## Distance to the site's neighbours and change in volume per atom of point defects in crystals that contain molybdenum

The distance to the site's neighbours and change in volume per atom of 12 point defects in crystals that contain molybdenum are given in the table. All of them were obtained from calculations with GFN1-xTB in tblite 0.8.0.

| crystal | crystal structure | defect | mean distance to neighbours (Å) | change in volume (%) |
|---|---|---|---|---|
| W3MoSe4S4 | P-6m2 | Cl-doped, cell of 36 atoms | 2.7808 | 0.2 |
| Mo4SeS7 | Pm | 14.3% As | 2.6263 | -4.4 |
| Mo4Se5S3 | P3m1 | As-doped, cell of 36 atoms | 2.6176 | -1.8 |
| WMo3Se4S4 | R3m | Sb-doped, cell of 24 atoms | 2.8379 | -2.4 |
| W3MoS8 | Pmm2 | As-doped, cell of 24 atoms | 2.5407 | -2.1 |
| WMoSe4 | P-3m1 | 16.7% Bi | 2.7340 | 3.3 |
| TaWMo2Se8 | Pmm2 | Sb-doped, cell of 24 atoms | 2.8628 | -3.0 |
| MoSe2 | R3m | 4.17% Cl, −0.75% biaxial strain in the (0001) plane | 2.6873 | 0.3 |
| WMoS4 | P-6m2 | 6.25% P | 2.4998 | -1.2 |
| MoSeS | P-3m1 | 25% N, −3% biaxial strain in the (0001) plane | 2.0195 | -3.4 |
| WMo3Se5S3 | P3m1 | 11.1% N | 1.9985 | -1.2 |
| WMoSe3S | P3m1 | Sb-doped, cell of 36 atoms | 2.6655 | 1.9 |

Knowing the change in volume per atom of a crystal here tells you little about its distance to the site's neighbours. The change in volume per atom is largest for WMoSe4 with 16.7% Bi (3.3 %) and smallest for Mo4SeS7 with 14.3% As (-4.4 %).